Calculated maximum zone-centre phonon frequency without LO shift, transverse speed of sound and minimum optical phonon frequency of crystals that contain germanium

The maximum zone-centre phonon frequency without LO shift, transverse speed of sound and minimum optical phonon frequency were calculated for 10 crystals that contain germanium. The method is optB88-vdW. The program is CP2K 2026.2.

```
crystal	structure	max. phonon at Γ, no LO shift (cm⁻¹)	transverse speed of sound (km/s)	min. optical phonon at Γ (cm⁻¹)
CsGeI2Br	Pmmm	133	1.464	-102
Si11Ge	Pmm2	502	4.990	95
HfSiGe	Fdd2	317	3.074	103
HfGeN2	R-3m	559	3.354	-155
Si2Ge3Sn	Imm2	380	3.177	63
ZrGeN2	R-3m	544	4.014	-148
Si7Ge4Sn3	Cm	453	3.371	51
GeSn2Te2Se	P-3m1	148	2.257	-67
TiPdGe	half-Heusler	235	2.570	196
GeSnN2	R-3m	423	3.261	-160
```

The maximum zone-centre phonon frequency without LO shift and the transverse speed of sound tend to rise together. A higher maximum zone-centre phonon frequency without LO shift mostly goes with a higher transverse speed of sound. One exception is HfGeN2. It has a higher maximum zone-centre phonon frequency without LO shift than Si11Ge (559 cm⁻¹ against 502 cm⁻¹), but a lower transverse speed of sound (3.354 km/s against 4.990 km/s). The 4 crystals that contain silicon have a mean transverse speed of sound of 3.653 km/s. The others have a mean of 2.820 km/s.

Negative entries in the phonon table are imaginary frequencies. Where one appears, the structure is not stable in this form.